We calculate the transverse speed of sound, minimum optical phonon frequency, density and elastic constant C13 of 13 crystals of space group R3m with SevenNet-0, using SevenNet, and collect the values in the table below.

```
crystal     transverse speed of sound (km/s)  min. optical phonon at Γ (cm⁻¹)  density (g/cm³)  C13 (GPa)
AlAuSe2                                  1.1                            30.15            5.929      15.25
GeSn3TeS7                                1.9                            43.96            4.404      22.40
GaIn6Sb7                                 1.5                            17.70            5.367      27.41
GaAuTeSe                                 1.1                            32.19            6.838      29.78
MgZnCd2Se4                               1.9                            31.11            4.747      31.47
NiSnSb2                                  1.0                            34.18            6.077      42.73
Li2V3MnO8                                2.5                          -175.43            3.815      68.16
ScZn3InO6                                2.9                            52.50            5.289      87.30
Zn3AlGaO6                                2.9                            60.23            5.222     102.64
ZrHf2N2                                  2.2                            73.13           11.128     125.35
Co3NiCu                                  2.5                            63.94            8.937     148.39
Co3Ni3Ir                                 2.6                            47.50           11.022     153.73
Hf2Ti2TaN5                               2.9                            68.55           10.938     250.64
```

Where the elastic constant C13 is higher, the transverse speed of sound is mostly higher too. The tendency does not hold for NiSnSb2 and GeSn3TeS7. With 42.73 GPa against 22.40 GPa, NiSnSb2 has the higher elastic constant C13, yet its transverse speed of sound is lower: 1.0 km/s against 1.9 km/s.

Co3NiCu and ScZn3InO6 form a further exception: Co3NiCu has the higher elastic constant C13 (148.39 GPa against 87.30 GPa), yet its transverse speed of sound of 2.5 km/s is lower than the 2.9 km/s of ScZn3InO6. Of the crystals in the table, 3 contain selenium. Their mean transverse speed of sound is 1.4 km/s, that of the others 2.3 km/s.

Whenever the table shows a negative phonon frequency, the value corresponds to an imaginary frequency and signals that this form of the structure is not stable.